Computed electron affinity, ionisation energy and minimum direct gap across films that contain hydrogen

Below are 8 films that contain hydrogen with their electron affinity, ionisation energy and minimum direct gap, each calculated in SIESTA using PBE.

| crystal | crystal structure | film | electron affinity (eV) | ionisation energy (eV) | minimum direct gap (eV) |
|---|---|---|---|---|---|
| LiH(110) | rock salt | 14.1 Å | 1.162 | 4.19 | 3.05 |
| RbKH2(11-20) | R-3m | 6.2 Å | 0.728 | 2.87 | 2.31 |
| Ge3H(111) | – | 10 Å, H-capped, H at the surface | 3.564 | 4.25 | 0.69 |
| CaH2(010) | Pnma | 5.3 Å | 0.937 | 4.36 | 3.51 |
| Sr2PH(11-20) | P3m1 | 6.6 Å | 1.655 | 2.87 | 1.22 |
| LaH2F(11-20) | P6/mmm | 4.1 Å | 1.485 | 4.75 | 3.30 |
| BaHCl(100) | P4/nmm | 6.6 Å | 0.468 | 4.31 | 4.10 |
| Li3Al3H2F10(110) | – | 9 Å, H at the surface | 2.133 | 7.70 | 5.83 |

As a rule, where the minimum direct gap is larger, the ionisation energy is higher too. Compare RbKH2(11-20) with Ge3H(111): the minimum direct gap of RbKH2(11-20) is larger at 2.31 eV (against 0.69 eV), but its ionisation energy of 2.87 eV is lower than the 4.25 eV of Ge3H(111). Another case: BaHCl(100) shows a larger minimum direct gap than LaH2F(11-20) does (4.10 eV and 3.30 eV), and still its ionisation energy, at 4.31 eV, is lower than the 4.75 eV of LaH2F(11-20).